The mean nearest-neighbour distance, band gap, surface energy and ionisation energy of 16 films that contain gallium fill the table below. None of these numbers is measured. The unnamed code computes them all with PBEsol.

```
crystal           crystal structure    film  mean nearest-neighbour distance (Å)  band gap (eV)  surface energy (J/m²)  ionisation energy (eV)
Al5GaN6(10-10)                 P31m  14.1 Å                                1.864           2.95                    2.4                    5.90
Ga2O3(100)                     Pbcn  11.0 Å                                1.912           2.26                    1.2                    6.61
GaInO3(100)                    C2/m   6.4 Å                                1.913           1.97                    0.5                    6.82
YGaO3(001)                     C2/m  12.0 Å                                1.912           1.85                    1.6                    6.58
AlGaIn3As5(010)                  Cm   4.2 Å                                2.466           1.59                    0.5                    5.23
GaAlP2(110)                  Pmc2_1  10.0 Å                                2.316           1.50                    0.8                    5.48
GaAlN2(11-20)                   R3m   4.7 Å                                1.836           1.39                    2.3                    5.41
AgGaS2(110)                   I-42d  18.0 Å                                2.318           1.35                    0.4                    5.87
Al3GaP2N2(11-20)               P3m1   5.2 Å                                2.032           1.29                    0.8                    5.45
GaIn4Sb3As2(010)                 Cm   4.4 Å                                2.608           1.18                    0.4                    4.91
GaInSbAs(11-20)                P3m1   8.6 Å                                2.530           1.05                    0.5                    4.91
ScGa2InN4(11-20)               P3m1   5.0 Å                                1.947           1.00                    1.5                    4.85
GaIn3P4(010)                     Cm  10.2 Å                                2.438           0.97                    0.7                    5.22
Al2Ga3As5(11-20)                R3m   8.0 Å                                2.434           0.95                    0.7                    5.13
AlGaInSb2P(110)              C222_1  17.2 Å                                2.557           0.76                    0.6                    4.49
GaIn2P3(11-20)                 P3m1   6.1 Å                                2.432           0.52                    0.7                    5.29
```

- Crystals with a larger band gap mostly have a higher ionisation energy as well.
- The trend does not hold for GaIn4Sb3As2(010) and GaIn2P3(11-20). The band gap of GaIn4Sb3As2(010) (1.18 eV) exceeds that of GaIn2P3(11-20) (0.52 eV), while the ionisation energy of GaIn4Sb3As2(010) (4.91 eV) is lower than the 5.29 eV of GaIn2P3(11-20).
- Between GaIn2P3(11-20), at 0.52 eV, and Al5GaN6(10-10), at 2.95 eV, lie the band gaps of all the other crystals.
- On average, the band gap comes to 2.03 eV for the 3 crystals that contain oxygen and to 1.27 eV for the rest.